Listed here are 6 point defects in crystals that contain oxygen with their maximum gap near the Fermi level and maximum atomic spin moment, each obtained from an r2SCAN calculation in VASP 6.6.1. Before these calculations, all structures were relaxed with LDA.

```
crystal    crystal structure                                          defect  max. gap near the Fermi level (eV)  max. spin moment of an atom (μB)
SiGeSn2O8               Cmm2      Sn vacancy (site 1 of 2), cell of 23 atoms                                1.99                              0.50
CrClO                      –                                   25% Se, sheet                                0.36                              2.86
SnO2                  rutile  12.5% N, +3% biaxial strain in the (001) plane                                1.78                              0.63
ScAlO3                   R-3                    Sc vacancy, cell of 39 atoms                                4.82                              0.45
SiGeO4                    Pc                      Ga-doped, cell of 24 atoms                                4.91                              0.20
Mg2NbAlO6                 R3                    Al vacancy, cell of 39 atoms                                3.67                              0.39
```

The largest maximum atomic spin moment in the table belongs to CrClO with 25% Se, at 2.86 μB, and the smallest to Ga-doped SiGeO4, at 0.20 μB. As a rule, a larger maximum atomic spin moment goes along with a smaller maximum gap near the Fermi level in this table. Against this trend, the Sc vacancy in ScAlO3 has a larger maximum atomic spin moment than the Al vacancy in Mg2NbAlO6 (0.45 μB and 0.39 μB), but its maximum gap near the Fermi level of 4.82 eV is larger than the 3.67 eV of the Al vacancy in Mg2NbAlO6.